Surface energy and mean nearest-neighbour distance for a set of films that contain niobium

We computed the surface energy and mean nearest-neighbour distance of 10 films that contain niobium with PET-MAD-S 1.6+D3(BJ) in UPET. The values are listed below.

| crystal | crystal structure | film | surface energy (J/m²) | mean nearest-neighbour distance (Å) |
|---|---|---|---|---|
| NbAs(110) | I4_1md | 4.9 Å | 2.1 | 2.583 |
| NbP(110) | I4_1md | 7.0 Å | 2.6 | 2.446 |
| MgNb2S4(001) | Pnnm | 6.7 Å | 1.8 | 2.401 |
| Ba2LaNbO6(010) | C2/m | 6.1 Å | 1.2 | 2.126 |
| NbO2(110) | I4_1/a | 3.4 Å | 1.7 | 1.929 |
| LaNbO4(101) | I4_1/a | 4.9 Å | 1.1 | 1.919 |
| NbNO(110) | I4_1md | 5.6 Å | 1.6 | 1.880 |
| NbVBi2O8(100) | I-4m2 | 3.7 Å | 0.6 | 1.850 |
| NbAlO4(100) | C2/m | 5.8 Å | 0.9 | 1.837 |
| NbVO5(100) | Pmn2_1 | 3.7 Å | 0.7 | 1.736 |

Looking down the table, one sees that the surface energy mostly follows the mean nearest-neighbour distance: crystals with a larger mean nearest-neighbour distance usually have a higher surface energy. The trend does not hold for NbAs(110) and NbP(110). Although NbAs(110) has the larger mean nearest-neighbour distance of the two (2.583 Å against 2.446 Å), its surface energy is lower than that of NbP(110) (2.1 J/m² against 2.6 J/m²). The mean nearest-neighbour distance hardly distinguishes NbNO(110) (1.880 Å) from NbVBi2O8(100) (1.850 Å), but the surface energy does: 1.6 J/m² against 0.6 J/m². The mean nearest-neighbour distance is largest for NbAs(110) (2.583 Å) and smallest for NbVO5(100) (1.736 Å).